# Maximum atomic spin moment, band gap on the k-point mesh and volume per atom, computed for crystals that contain cobalt

We calculated maximum atomic spin moment, band gap on the k-point mesh and volume per atom for 13 crystals that contain cobalt with PBE+U, using VASP 6.6.1, and put the results in the table below. A gap below 0.1 eV counts as zero.

```
crystal	structure	max. spin moment of an atom (μB)	gap on the k-point mesh (eV)	volume per atom (Å³)
Rb6CoIr3O12	R-3	0.87	0.46	17.9
SrCo3Ir4O12	Im-3	2.52	0.00	11.0
CoCu2O2F	P-3m1	2.59	0.00	10.4
MgNbCoO4	P4_122	2.62	0.12	11.6
CoAu2SiO4	Pc	2.71	1.77	14.7
Ba4Mg3CoF16	Cm	2.80	3.38	15.2
InCo8O13	R-3	2.88	0.00	11.0
Cs3CoGe2O7	C2/c	3.02	1.57	21.0
AlCo2F9	C2	3.25	2.03	13.4
NaMn4Co3O12	Im-3	3.58	0.00	10.0
Sr3MnCoO6	R-3c	4.17	0.00	13.2
Cs2MnCo2O4	Cc	4.52	1.76	17.7
EuBe4Co4	P4_2/nmc	6.65	0.00	11.7
```

Take the 3 crystals that contain fluorine: mean band gap on the k-point mesh 1.80 eV. The others: mean band gap on the k-point mesh 0.57 eV. There's a general trend here: the larger the band gap on the k-point mesh, the larger the volume per atom, more or less. One exception is AlCo2F9 against Rb6CoIr3O12: AlCo2F9 has the larger band gap on the k-point mesh (2.03 eV versus 0.46 eV), but its volume per atom is smaller, 13.4 Å³ versus 17.9 Å³.